# Table of lattice parameter b and lattice parameter a for crystals of space group P-1 that contain lead

The lattice parameter b and lattice parameter a in this table rest on calculations with PBEsol in the unnamed plane-wave code and cover 7 crystals of space group P-1 that contain lead.

<table>
<tr><th>crystal</th><th>b (Å)</th><th>a (Å)</th></tr>
<tr><td>CuPbAsO4</td><td>5.803</td><td>4.87</td></tr>
<tr><td>KLi3PbO4</td><td>5.929</td><td>5.93</td></tr>
<tr><td>NaLi3PbO4</td><td>6.264</td><td>5.57</td></tr>
<tr><td>CuPbF6</td><td>5.373</td><td>5.37</td></tr>
<tr><td>Sr3Cu2PbO6</td><td>7.003</td><td>6.80</td></tr>
<tr><td>ZrHfPb4</td><td>6.117</td><td>6.12</td></tr>
<tr><td>Na4PbO4</td><td>5.953</td><td>5.95</td></tr>
</table>

No crystal here exceeds Sr3Cu2PbO6 in lattice parameter b (7.003 Å), and none falls below CuPbF6 (5.373 Å). The lattice parameter a and the lattice parameter b mostly rise together: a larger lattice parameter a usually comes with a larger lattice parameter b. Against the trend, the lattice parameter b of Na4PbO4 is smaller than that of NaLi3PbO4, 5.953 Å against 6.264 Å, although its lattice parameter a is larger, 5.95 Å against 5.57 Å.

Such calculations do not reveal whether each of these crystals can be made. A few of them exist only on paper.